# Computed substitution energy, density of states near the Fermi level and distance to the site's neighbours of point defects in crystals that contain aluminium

This record gives calculated substitution energy, density of states near the Fermi level and distance to the site's neighbours for 8 point defects in crystals that contain aluminium. The calculations were run in the unnamed plane-wave code with r2SCAN+D3(BJ).

| crystal | crystal structure | defect | substitution energy (eV) | DOS within 0.4 eV of the Fermi level (states/eV per atom) | mean distance to neighbours (Å) |
|---|---|---|---|---|---|
| AlMoB | Cmcm | Cl-doped, cell of 30 atoms | 6.628 | 0.245 | 2.161 |
| La3AlO | Pm-3m | N-doped, cell of 40 atoms | 2.751 | 0.584 | 2.489 |
| Al3Ru2 | I4/mmm | Cd-doped, cell of 45 atoms | 2.633 | 0.301 | 2.803 |
| AlP | NiAs type | Si-doped, cell of 48 atoms | 2.163 | 0.176 | 2.553 |
| ThAl2Au2 | P4/nmm | Cd-doped, cell of 30 atoms | 1.671 | 0.353 | 2.652 |
| Al4CuPt | R-3m | Cd-doped, cell of 24 atoms | 1.276 | 0.332 | 2.620 |
| TiNbAl6 | C2/m | Ga-doped, cell of 24 atoms | 0.042 | 0.296 | 2.798 |
| TaAl4Ir5 | P4/mmm | Nb-doped, cell of 40 atoms | 0.037 | 0.187 | 2.854 |

N-doped La3AlO came out with the highest density of states near the Fermi level, 0.584 states/eV per atom. At the other end, Si-doped AlP gave 0.176 states/eV per atom. The substitution energy did not follow the density of states near the Fermi level in any evident way.